Data for point defects in crystals that contain zinc: outward shift of the neighbours and maximum atomic spin moment

For each of 10 point defects in crystals that contain zinc, the table gives the outward shift of the neighbours and maximum atomic spin moment as calculated with LDA in VASP.

```
crystal     crystal structure                                             defect  mean outward shift of neighbours (Å)  max. spin moment of an atom (μB)
ZnIn2S4                spinel                       In vacancy, cell of 27 atoms                                 −0.11                              0.09
ScZnAlO4                 Imma                Zn-on-Sc antisite, cell of 28 atoms                                 −0.02                              0.14
MgZnSn2O6                  R3  Zn-on-Sn antisite (site 2 of 2), cell of 40 atoms                                 −0.01                              0.17
Mg3ZnO4                  R-3m                       Zn vacancy, cell of 31 atoms                                  0.08                              0.19
MgZnF4                   Cmmm                       Mg vacancy, cell of 23 atoms                                  0.13                              0.19
ScZnGaO4                  R3m                       Ga vacancy, cell of 27 atoms                                  0.21                              0.26
Mg3Zn5O8                 Amm2         Zn vacancy (site 3 of 3), cell of 31 atoms                                  0.19                              0.28
MgZn2O3                    Cm         Zn vacancy (site 2 of 4), cell of 23 atoms                                  0.14                              0.31
MgZnO2                   C2/m         Mg vacancy (site 2 of 2), cell of 31 atoms                                  0.21                              0.34
Zn2Al3GaO8                 Cm         Zn vacancy (site 2 of 2), cell of 27 atoms                                  0.09                              0.38
```

Extremes of maximum atomic spin moment: maximum 0.38 μB (the Zn vacancy in Zn2Al3GaO8), minimum 0.09 μB (the In vacancy in ZnIn2S4). A larger maximum atomic spin moment mostly goes with a larger outward shift of the neighbours in these crystals. An exception is the Zn vacancy in Zn2Al3GaO8: its maximum atomic spin moment is larger than that of the Ga vacancy in ScZnGaO4 (0.38 μB against 0.26 μB), yet its outward shift of the neighbours is smaller (0.09 Å against 0.21 Å).